Below are 9 silicon vacancies. The outward shift of the neighbours and maximum shift of a host atom in the table come from Tersoff calculations run in LAMMPS 22 Jul 2025.

```
crystal,crystal structure,defect,mean outward shift of neighbours (Å),max. shift of a host atom (Å)
Si5Ge2,R3m,"Si vacancy (site 4 of 10), cell of 41 atoms",-0.45,1.135
Si9C,R3m,"Si vacancy (site 8 of 9), cell of 39 atoms",-0.12,0.126
Si5Ge7,Cm,"Si vacancy (site 1 of 5), cell of 35 atoms",0.13,0.175
Si15Ge,P3m1,"Si vacancy (site 12 of 15), cell of 47 atoms",0.14,0.255
Si3Ge5,P-43m,"Si vacancy, cell of 31 atoms",0.14,0.144
SiGe2,Pmn2_1,"Si vacancy (site 1 of 2), cell of 23 atoms",0.15,0.176
Si5Ge3,P-43m,"Si vacancy (next to 4 Si), cell of 31 atoms",0.21,0.209
Si11Ge,Cm,"Si vacancy (site 11 of 11), cell of 35 atoms",0.21,0.239
Si5C3,Cm,"Si vacancy (next to 4 C), cell of 31 atoms",0.50,0.546
```

The extremes of the outward shift of the neighbours are the Si vacancy in Si5C3 at 0.50 Å and the Si vacancy in Si5Ge2 at −0.45 Å. In this table the maximum shift of a host atom and the outward shift of the neighbours show no clear relation.